We calculated the minimum direct gaps of 9 crystals that contain bromine with AM05, using Elk, and list them in the following table. The geometries come from a prior relaxation with PBEsol. Mean atomic masses follow directly from the formulas and are not calculation results.

| crystal | structure | minimum direct gap (eV) | mean atomic mass (u) |
|---|---|---|---|
| Ag2PdBr4 | P4/mmm | 0.6 | 91.68 |
| NaAgIBr | R3m | 2.0 | 84.42 |
| CuAgBr2 | P-4m2 | 0.5 | 82.81 |
| Li6Br3N | Fm-3m | 2.4 | 29.54 |
| NaBrF2 | R-3m | 3.1 | 35.22 |
| K2PdBr4 | P4/mmm | 1.2 | 72.03 |
| NaAgBrF | R3m | 1.3 | 57.44 |
| K2Na2Br2O | I4/mmm | 1.3 | 42.85 |
| NaAgBrCl | R3m | 2.3 | 61.55 |

- CuAgBr2 sits at the bottom of the minimum direct gap range with 0.5 eV, and NaBrF2 at the top with 3.1 eV.
- A larger minimum direct gap mostly goes with a lower mean atomic mass, though not in every case.
- Exceptions exist. One is NaAgIBr, whose minimum direct gap of 2.0 eV is larger than the 1.2 eV of K2PdBr4, while its mean atomic mass of 84.42 u is higher than the 72.03 u of K2PdBr4.
- The mean minimum direct gap is 2.0 eV among the 5 crystals that contain sodium and 1.2 eV among the rest.